**Calculated minimum direct gaps of crystals that contain oxygen**

We calculated the minimum direct gaps of 19 crystals that contain oxygen. The method was PBEsol, and the program was Quantum ESPRESSO. The results are in the table. The geometries came from an earlier relaxation with PBE. The mean atomic mass came from the formula alone, not from the calculations.

```
crystal    structure  mean atomic mass (u)  minimum direct gap (eV)
Li3CuO3     P4_2/mnm                 18.91                      1.3
MgMoH2O5         P-1                 22.47                      4.1
YAlO3           R-3c                 32.78                      5.0
AlInO3            Cm                 37.96                      1.9
LaBO3         P2_1/m                 39.54                      4.4
ZnO         P4_2/mnm                 40.69                      0.7
RbIO4         I4_1/a                 46.06                      2.5
GaInO3          C2/m                 46.51                      1.2
GeSnO3          Amm2                 47.87                      2.0
HfTiO4            Pc                 48.39                      2.9
W3TeO12         Pmmm                 54.44                      1.3
Ta3NbO10        Pmm2                 56.84                      2.4
Ba2HfTiO6       Pmm2                 59.70                      2.7
HfSnO4         F-43m                 60.20                      3.7
BaZr2PbO6     P4/mmm                 62.30                      3.3
HfWO5         Pmn2_1                 63.19                      1.0
NbGaPb2O6     P4/mmm                 67.30                      1.3
HfO2        P4_2/mnm                 70.16                      3.8
Sr4Sb2O       I4/mmm                 87.14                      1.1
```

No clear pattern connected minimum direct gap with mean atomic mass among these crystals. The minimum direct gap was largest for YAlO3 (5.0 eV) and smallest for ZnO (0.7 eV).